Elastic constant C44, shear modulus and elastic constant C13 for a set of crystals of two elements

We report the elastic constant C44, shear modulus and elastic constant C13 of 10 crystals of two elements. The values were obtained from PET-MAD-S 1.6 calculations in UPET. The mean atomic mass in the table is not a result of the calculations. It follows directly from the chemical formula.

```
crystal  structure  C44 (GPa)  mean atomic mass (u)  shear modulus (GPa)  C13 (GPa)
NbRu11         R32        113                 100.4                126.0        139
Nb3Se4      P6_3/m         60                  84.9                 48.3         46
Al5Pd       I4/mcm         44                  40.2                 49.4         63
RhW         P4/mmm        150                 143.4                118.9        204
Si7C3          R3m         81                  23.3                 81.5         99
Ge3N4         P31c         91                  39.1                 97.4        105
NbPb2       P6_222         43                 169.1                 47.8         66
MoN      NiAs type        130                  55.0                130.1        209
Hf8C5         R-3m        103                 114.5                118.9         50
TaMo2        P-3m1         87                 124.3                 83.2        129
```

The elastic constant C44 is highest for RhW and lowest for NbPb2. There is a tendency for the elastic constant C44 to be higher where the shear modulus is higher. NbRu11 and RhW run against this tendency. NbRu11 has the higher shear modulus of the two (126.0 GPa against 118.9 GPa), yet its elastic constant C44 is lower (113 GPa against 150 GPa).